**Calculated volume per atom and density of crystals of space group P-4m2**

The data set covers 7 crystals of space group P-4m2. For each of them it gives the volume per atom and density, calculated with PBEsol using Quantum ESPRESSO.

| crystal | volume per atom (Å³) | density (g/cm³) |
|---|---|---|
| GaIn5Bi6 | 28.623 | 9.174 |
| Zr3HfSe8 | 23.189 | 6.468 |
| GaSbAs2 | 27.353 | 5.180 |
| RbYCdN2 | 22.861 | 4.573 |
| NaYCdN2 | 19.676 | 4.259 |
| KYCdN2 | 21.826 | 4.085 |
| Li2MgZnAs2 | 18.187 | 3.856 |

Crystals with a higher density mostly have a larger volume per atom as well, though the rule does not hold for every pair. Against this tendency, Zr3HfSe8 has a higher density than GaSbAs2 (6.468 g/cm³ against 5.180 g/cm³) but a smaller volume per atom (23.189 Å³ against 27.353 Å³). The density of a crystal equals its mean atomic mass over its volume per atom. In units of u and Å³, this ratio times 1.6605 is the density in g/cm³. Of all entries, GaIn5Bi6 has the highest density (9.174 g/cm³) and Li2MgZnAs2 the lowest (3.856 g/cm³). A single element is replaced by the next heavier one from the same group in this series, but the density neither rises nor falls throughout: NaYCdN2 4.259 g/cm³, KYCdN2 4.085 g/cm³, RbYCdN2 4.573 g/cm³.